Calculated band gaps of crystals that contain oxygen

The following values of band gaps were obtained from PBEsol calculations in GPAW for 13 crystals that contain oxygen. Prior to the calculations, each crystal structure had been relaxed with rev-vdW-DF2. Unlike the other columns, the mean atomic mass is not calculated but taken from the formula.

```json
[
  {"crystal": "Al2Ge2O5", "structure": "P-3m1", "band gap (eV)": 0.00, "mean atomic mass (u)": 31.0},
  {"crystal": "MgSnO2", "structure": "P4/nmm", "band gap (eV)": 1.76, "mean atomic mass (u)": 43.8},
  {"crystal": "Cd3SO6", "structure": "P2_1/m", "band gap (eV)": 0.19, "mean atomic mass (u)": 46.5},
  {"crystal": "Sn3SO6", "structure": "P2_1/m", "band gap (eV)": 2.22, "mean atomic mass (u)": 48.4},
  {"crystal": "MgSn2O3", "structure": "P4/nmm", "band gap (eV)": 1.10, "mean atomic mass (u)": 51.6},
  {"crystal": "NbWO4", "structure": "P-3m1", "band gap (eV)": 0.00, "mean atomic mass (u)": 56.8},
  {"crystal": "Mo3Se4O5", "structure": "Amm2", "band gap (eV)": 0.00, "mean atomic mass (u)": 57.0},
  {"crystal": "ZnSn3O4", "structure": "Cm", "band gap (eV)": 1.12, "mean atomic mass (u)": 60.7},
  {"crystal": "CoBiSO2", "structure": "Pmm2", "band gap (eV)": 0.00, "mean atomic mass (u)": 66.4},
  {"crystal": "SnO", "structure": "Cmc2_1", "band gap (eV)": 1.22, "mean atomic mass (u)": 67.4},
  {"crystal": "ZnPbO2", "structure": "P4mm", "band gap (eV)": 1.53, "mean atomic mass (u)": 76.1},
  {"crystal": "GePbO2", "structure": "P4/nmm", "band gap (eV)": 1.16, "mean atomic mass (u)": 78.0},
  {"crystal": "W3Se4O5", "structure": "Amm2", "band gap (eV)": 0.00, "mean atomic mass (u)": 78.9}
]
```

Among the crystals listed, 5 contain tin. Their mean band gap is 1.48 eV, compared with 0.36 eV for the rest. Knowing the band gap of a crystal in this table gives no clear indication of its mean atomic mass.